## Log entry: degree of spin polarisation near the Fermi level and net spin moment per atom of crystals of space group P4/mmm

I calculated the degree of spin polarisation near the Fermi level and net spin moment per atom of 8 crystals of space group P4/mmm with LDA in GPAW, and the table below lists the results. The crystal structures had been relaxed with PBE before these calculations. The mean atomic mass is fixed by the formula, so it is not part of the calculated results.

\begin{tabular}{lrrr}
\hline
crystal & mean atomic mass (u) & degree of spin polarisation (\%) & net moment per atom (μB) \\
\hline
TiCrN2 & 31.97 & 17.2 & 0.60 \\
MnAl2Ag & 54.19 & 30.3 & 0.47 \\
CrMoN2 & 43.99 & 13.5 & 0.50 \\
MnCo7 & 58.43 & 64.8 & 1.86 \\
K2ReCl2F4 & 45.70 & 10.7 & 0.34 \\
Al4CoRhIr2 & 81.78 & 9.8 & 0.03 \\
ZrCrN2 & 42.81 & 21.7 & 0.71 \\
AlCo2Ir & 84.27 & 10.6 & 0.53 \\
\hline
\end{tabular}

I get the smallest net spin moment per atom for Al4CoRhIr2 (0.03 μB) and the largest net spin moment per atom for MnCo7 (1.86 μB). Where the degree of spin polarisation near the Fermi level is higher, the net spin moment per atom is usually larger too. The rule is not strict. Compare MnAl2Ag and TiCrN2. The degree of spin polarisation near the Fermi level of MnAl2Ag is higher (30.3 % against 17.2 %), and still its net spin moment per atom is smaller (0.47 μB against 0.60 μB). The 3 crystals that contain aluminium have a mean net spin moment per atom of 0.34 μB, the others one of 0.80 μB.